### Debye temperature, elastic constant C33 and elastic constant C12 computed for a set of crystals of two elements

For 11 crystals of two elements, the Debye temperature, elastic constant C33 and elastic constant C12 were calculated with optB88-vdW in CP2K 2026.2 and are given in the table.

| crystal | elastic Debye temperature (K) | C33 (GPa) | C12 (GPa) |
|---|---|---|---|
| AuSi (NiAs type) | 157 | 186.5 | 89 |
| LiAu2 (CdI2 type) | 171 | 132.1 | 113 |
| Hf2Pd (I4/mmm) | 258 | 158.3 | 91 |
| Zr2Pd (I4/mmm) | 301 | 152.1 | 94 |
| TaAs (I4_1md) | 346 | 231.7 | 145 |
| TaAs (WC type) | 372 | 341.0 | 98 |
| NbAs (I4_1md) | 407 | 209.7 | 130 |
| TaP (WC type) | 441 | 416.1 | 116 |
| NbP (I4_1md) | 530 | 260.3 | 137 |
| TaN (NiAs type) | 551 | 799.4 | 271 |
| NbN (NiAs type) | 691 | 752.0 | 258 |

As a tendency, the elastic constant C33 increases with the Debye temperature. An exception appears when Zr2Pd is compared with AuSi. With a Debye temperature of 301 K against 157 K, Zr2Pd has the higher Debye temperature, while its elastic constant C33 (152.1 GPa) is lower than that of AuSi (186.5 GPa). The elastic constant C33 ranges from 132.1 GPa for LiAu2 to 799.4 GPa for TaN.